**Computed estimated Vickers hardness, elastic constant C12 and transverse speed of sound of selected crystals that contain tin**

The following 12 crystals that contain tin were calculated with PET-OMAD-S, using UPET. For each crystal the table shows the estimated Vickers hardness, elastic constant C12 and transverse speed of sound.

| crystal | structure | estimated Vickers hardness (GPa) | C12 (GPa) | transverse speed of sound (km/s) |
|---|---|---|---|---|
| SiSnC2 | P3m1 | 16 | 93.62 | 4.47 |
| Si3SnC4 | R3m | 21 | 90.99 | 5.52 |
| Sn3N4 | I-43d | 6 | 85.18 | 2.51 |
| GeSn4C3 | P-43m | 8 | 75.34 | 2.83 |
| Si8GeSn | R3m | 6 | 50.02 | 3.58 |
| Ge9Sn4C3 | P3m1 | 5 | 46.82 | 2.50 |
| Si5Ge3Sn2 | R3m | 4 | 43.33 | 2.64 |
| Si7Sn3 | I-4m2 | 4 | 41.19 | 2.76 |
| GeSn4C | P3m1 | 3 | 39.97 | 1.69 |
| SiSn | P3m1 | 4 | 39.75 | 2.47 |
| Ge5Sn7 | P3m1 | 3 | 31.74 | 1.90 |
| SiSn3 | P-4m2 | 3 | 24.40 | 1.97 |

The estimated Vickers hardness and the elastic constant C12 tend to go together in this table: a higher estimated Vickers hardness usually comes with a higher elastic constant C12. Compare Si3SnC4 with SiSnC2. Although Si3SnC4 has the higher estimated Vickers hardness (21 GPa versus 16 GPa), its elastic constant C12 of 90.99 GPa is lower than the 93.62 GPa of SiSnC2. SiSnC2 has the highest elastic constant C12 in the table (93.62 GPa), and SiSn3 the lowest (24.40 GPa).